Crystals of space group P-4m2 compared by volume per atom and density

We calculated the volume per atom and density for 9 crystals of space group P-4m2, using SevenNet-0 in SevenNet 0.13.0, and collected the results in the table that follows. The mean atomic mass is just the formula worked out, not something the calculations produce.

| crystal | mean atomic mass (u) | volume per atom (Å³) | density (g/cm³) |
|---|---|---|---|
| Ti3SnS8 | 43.2 | 19.0 | 3.8 |
| CdZnS2 | 60.5 | 23.1 | 4.3 |
| InAlSb2 | 96.3 | 33.3 | 4.8 |
| Zn2TeSe | 84.3 | 26.5 | 5.3 |
| Ga2BiAs | 105.8 | 28.3 | 6.2 |
| GaInN2 | 53.1 | 13.8 | 6.4 |
| Gd2AuAs4 | 115.9 | 22.3 | 8.6 |
| Gd2AuSb4 | 142.6 | 27.2 | 8.7 |
| Gd2AuBi4 | 192.5 | 29.3 | 10.9 |

Gd2AuBi4 comes out with the highest density in the table, 10.9 g/cm³, while Ti3SnS8 has the lowest, 3.8 g/cm³. Looking across the table, a higher mean atomic mass tends to come with a higher density.

The tendency does not hold for every pair. InAlSb2 has the higher mean atomic mass (96.3 u against 53.1 u for GaInN2), yet its density of 4.8 g/cm³ is lower than that of GaInN2, at 6.4 g/cm³. Although the atoms in InAlSb2 are heavier than those in GaInN2, the volume per atom is 33.3 Å³ against 13.8 Å³, and that extra room is what makes InAlSb2 the less dense crystal. In Gd2AuAs4 8.6 g/cm³, Gd2AuSb4 8.7 g/cm³, Gd2AuBi4 10.9 g/cm³, one element steps down its group while the rest stay put, and each step raises the density.